Bulk modulus, mean nearest-neighbour distance and band gap in crystals that contain bromine

Here we collect the bulk modulus, mean nearest-neighbour distance and band gap of 9 crystals that contain bromine. The values come from calculations with PBE+D3(BJ), run in GPAW.

```
crystal           bulk modulus (GPa)  mean nearest-neighbour distance (Å)  band gap (eV)
In2BrClO2 (Pmm2)               32.96                               2.3037          2.120
CuBr (wurtzite)                50.88                               2.4338          0.531
TiPBr (P3m1)                   37.25                               2.4846          1.112
MoPBr (P6_3mc)                 65.30                               2.4897          0.000
TiPbBr6 (R3)                   12.87                               2.5820          1.424
VBr2 (CdI2 type)               25.26                               2.6224          1.099
CdBr2 (R-3m)                   19.43                               2.7930          2.758
CaCdBr4 (C2/m)                 17.36                               2.8206          3.058
BiBr3 (C2/m)                   10.55                               2.8854          2.657
```

There is an inverse trend between the bulk modulus and the mean nearest-neighbour distance. Crystals with a higher bulk modulus mostly show a smaller mean nearest-neighbour distance. MoPBr and In2BrClO2 break the pattern. The bulk modulus is 65.30 GPa for MoPBr and 32.96 GPa for In2BrClO2. The mean nearest-neighbour distance is 2.4897 Å for MoPBr and 2.3037 Å for In2BrClO2, so that of MoPBr is larger. CdBr2 likewise goes against the tendency when set beside TiPbBr6. Its bulk modulus of 19.43 GPa exceeds the 12.87 GPa of TiPbBr6. However, the mean nearest-neighbour distance of CdBr2 is larger: 2.7930 Å, against 2.5820 Å for TiPbBr6. Of all crystals here, BiBr3 has the largest mean nearest-neighbour distance, with 2.8854 Å. At the other end is In2BrClO2, with 2.3037 Å.